This table covers 7 films that contain vanadium. For each, the mean nearest-neighbour distance and density of states near the Fermi level were computed with AM05. SIESTA was used.

| crystal | crystal structure | film | mean nearest-neighbour distance (Å) | DOS within 0.2 eV of the Fermi level (states/eV per atom) |
|---|---|---|---|---|
| LiVO2(11-20) | R-3m | 6.9 Å | 1.92 | 0.532 |
| VNi2SiGe2(110) | – | 8 Å, V at the surface | 2.34 | 0.603 |
| VFe(110) | CsCl type | 8.0 Å | 2.37 | 1.025 |
| VCrNi4(010) | – | 7 Å, Cr at the surface | 2.41 | 1.269 |
| VNi2(010) | – | 7 Å, V at the surface | 2.43 | 1.303 |
| VNi4Mo(010) | – | 7 Å, Mo at the surface | 2.46 | 1.263 |
| VZn3(111) | Cu3Au type | 4.3 Å | 2.47 | 1.073 |

The density of states near the Fermi level ranges from 0.532 states/eV per atom for LiVO2(11-20) to 1.303 states/eV per atom for VNi2(010). On the whole, the mean nearest-neighbour distance is larger in crystals whose density of states near the Fermi level is higher. The trend is not without exceptions. Against this tendency, the mean nearest-neighbour distance of VCrNi4(010) (2.41 Å) is smaller than that of VZn3(111) (2.47 Å), although VCrNi4(010) has a higher density of states near the Fermi level (1.269 states/eV per atom against 1.073 states/eV per atom).